Results for films with (010) faces: calculated band gap, electron affinity and ionisation energy

Listed below are the band gap, electron affinity and ionisation energy of 15 films with (010) faces, as obtained from calculations at the HSE06@PBE level with GPAW. The calculations were performed on structures that had been relaxed with PBE beforehand.

| crystal | crystal structure | film | band gap (eV) | electron affinity (eV) | ionisation energy (eV) |
|---|---|---|---|---|---|
| Cs6InAs3(010) | P2_1/m | 6.5 Å | 0.7 | 1.40 | 2.12 |
| Ba6SiGeI4(010) | Fdd2 | 7.1 Å | 1.0 | 1.83 | 2.80 |
| Ca4AsPI2(010) | C2/m | 6.5 Å | 1.4 | 2.53 | 3.89 |
| Pb6Se5S(010) | C2/m | 19.7 Å | 0.7 | 4.11 | 4.84 |
| YInB2N4(010) | Cm | 4.3 Å | 1.7 | 3.23 | 4.92 |
| Ga6As5P(010) | Cm | 18.2 Å | 1.5 | 3.82 | 5.28 |
| As2Te2S(010) | C2/m | 7.7 Å | 1.3 | 4.12 | 5.47 |
| Cd3Te2Se(010) | Imm2 | 13.8 Å | 1.7 | 4.08 | 5.78 |
| Al3AsP2(010) | Imm2 | 5.9 Å | 0.9 | 4.91 | 5.79 |
| Al4As3F3(010) | Cm | 7.9 Å | 2.6 | 3.50 | 6.13 |
| AlGa2InP4(010) | Cm | 4.0 Å | 2.8 | 3.45 | 6.24 |
| Al2Ga2AsP3(010) | Cm | 3.9 Å | 2.8 | 3.47 | 6.28 |
| ZnGeN2(010) | Pna2_1 | 9.7 Å | 2.8 | 4.14 | 6.94 |
| MgZn2O3(010) | Imm2 | 9.8 Å | 3.4 | 4.24 | 7.63 |
| ZnWO4(010) | P2/c | 5.8 Å | 5.2 | 3.47 | 8.67 |

The mean band gap is 3.8 eV for the 3 entries that contain zinc and 1.6 eV for all other entries. On the whole, a higher ionisation energy is accompanied by a larger band gap. Al3AsP2(010) and YInB2N4(010) go against this tendency. Al3AsP2(010) has the higher ionisation energy of the two (5.79 eV against 4.92 eV). Yet its band gap is smaller: 0.9 eV against 1.7 eV.